# Density, formation energy and volume per atom for crystals that contain nitrogen

The density, formation energy and volume per atom of 12 crystals that contain nitrogen in this table come from PET-OMAD-S calculations in UPET 0.3.1. Unlike the other columns, mean atomic mass needs no calculation beyond the formula.

```
crystal    structure  density (g/cm³)  mean atomic mass (u)  formation energy (eV/atom)  volume per atom (Å³)
B5P3N2          Imm2            3.190                 17.50                      -0.436                   9.1
ZrMoN2          P3m1            8.223                 53.80                      -1.017                  10.9
YAl2BN4           Pm            3.966                 26.21                      -1.073                  11.0
ScAlIn2N4       P2/m            6.642                 44.70                      -0.676                  11.2
YAlInN3         Imm2            6.396                 45.45                      -0.865                  11.8
Zr2HfCN2        C2/c            9.286                 66.83                      -1.687                  12.0
Y2Sc3N5       I4/mmm            5.085                 38.27                      -1.940                  12.5
Zr5SiN8        F-43m            5.649                 42.59                      -1.487                  12.5
Zr4AsN3        Pm-3m            7.124                 60.23                      -1.301                  14.0
Sc2ZrS2N2      P-6m2            3.921                 39.04                      -1.504                  16.5
AlGa3As3N         Cm            5.099                 59.37                      -0.299                  19.3
AlInSbN          R3m            5.399                 69.39                      -0.018                  21.3
```

Here the mean atomic mass says little about the formation energy. AlInSbN has the highest formation energy in the table, -0.018 eV/atom, and Y2Sc3N5 the lowest, -1.940 eV/atom.